# Calculated minimum direct gaps for crystals that contain yttrium

Here we compare minimum direct gaps for 11 crystals that contain yttrium. The values come from calculations with r2SCAN, run in the unnamed code. The geometry was not relaxed here. That step used PBEsol beforehand. One column is different. The mean atomic mass comes from the formula, not from the calculations.

| crystal | structure | minimum direct gap (eV) | mean atomic mass (u) |
|---|---|---|---|
| YTaO4 | P-4m2 | 3.4 | 55.64 |
| Y2O3 | C2/m | 4.8 | 45.16 |
| La4Y2O9 | R3 | 4.5 | 58.50 |
| YSc4InN6 | Pm | 0.9 | 38.97 |
| Lu4Y2O9 | R3 | 4.9 | 68.11 |
| KYNiO3 | Imm2 | 0.9 | 39.12 |
| YScTa2O8 | Cm | 4.4 | 51.98 |
| YAlO3 | R-3c | 5.8 | 32.78 |
| LaYAl2O6 | I-42m | 4.2 | 37.78 |
| Y4AlGaIn4N10 | Pm | 2.1 | 52.58 |
| La2LuYO6 | Pm | 4.6 | 63.77 |

Knowing the mean atomic mass of a crystal here does not help predict its minimum direct gap.